### Minimum direct gap and effective electron mass of crystals that contain tungsten

Here are 9 crystals that contain tungsten with their minimum direct gap and effective electron mass. The values come from LDA calculations run in VASP 6.6.1.

| crystal | minimum direct gap (eV) | electron mass (mₑ) |
|---|---|---|
| HfWO5 (Pmn2_1) | 0.746 | 0.601 |
| ZrWO5 (Pmn2_1) | 1.058 | 0.602 |
| WMoSe2S2 (P-6m2) | 1.246 | 0.477 |
| ZrWO5 (I4mm) | 1.304 | 0.411 |
| WSeS (P6_3mc) | 1.772 | 0.455 |
| Ba2MgWO6 (Fm-3m) | 2.923 | 0.995 |
| Sr2MgWO6 (I4/m) | 3.040 | 1.113 |
| MgCdW2O8 (P2) | 3.104 | 2.431 |
| Ba3W2O9 (R-3c) | 3.419 | 2.540 |

The largest effective electron mass belongs to Ba3W2O9 (2.540 mₑ), the smallest to ZrWO5 (I4mm) (0.411 mₑ). Crystals with a larger minimum direct gap mostly have a larger effective electron mass as well, though not in every case. This does not hold for ZrWO5 (I4mm) and HfWO5, though: the minimum direct gap of ZrWO5 (I4mm) is larger (1.304 eV compared with 0.746 eV), yet its effective electron mass is smaller than that of HfWO5 (0.411 mₑ compared with 0.601 mₑ).